## Density of states near the Fermi level and surface energy of films with (100) faces

The table below lists 9 films with (100) faces with their density of states near the Fermi level and surface energy, all calculated with PBE in VASP.

| crystal | crystal structure | film | DOS within 0.2 eV of the Fermi level (states/eV per atom) | surface energy (J/m²) |
|---|---|---|---|---|
| CsO2(100) | I4/mmm | 6.7 Å | 2.326 | 0.198 |
| PdIr2(100) | I4/mmm | 5.5 Å | 1.890 | 2.471 |
| NiPd(100) | Pmmn | 9.4 Å | 1.768 | 1.734 |
| TiNb(100) | Cmmm | 8.2 Å | 1.358 | 1.898 |
| Fe2CoNi(100) | I4/mmm | 3.6 Å | 1.301 | 2.313 |
| LaZnNiSi(100) | Cmmm | 6.2 Å | 0.686 | 1.127 |
| CoNiSi2(100) | P2_1 | 4.5 Å | 0.566 | 1.306 |
| NiSi(100) | Pnma | 13.0 Å | 0.454 | 2.107 |
| Ca2MgPdPt(100) | Imm2 | 4.3 Å | 0.448 | 0.834 |

The density of states near the Fermi level ranges from 0.448 states/eV per atom for Ca2MgPdPt(100) up to 2.326 states/eV per atom for CsO2(100). Sorting by density of states near the Fermi level does not put the surface energy in any recognizable order.

The mean density of states near the Fermi level is 0.569 states/eV per atom among the 3 crystals that contain silicon and 1.515 states/eV per atom among the others. A close match in density of states near the Fermi level does not mean a close surface energy. NiSi(100) and Ca2MgPdPt(100) have 0.454 states/eV per atom and 0.448 states/eV per atom, but 2.107 J/m² and 0.834 J/m².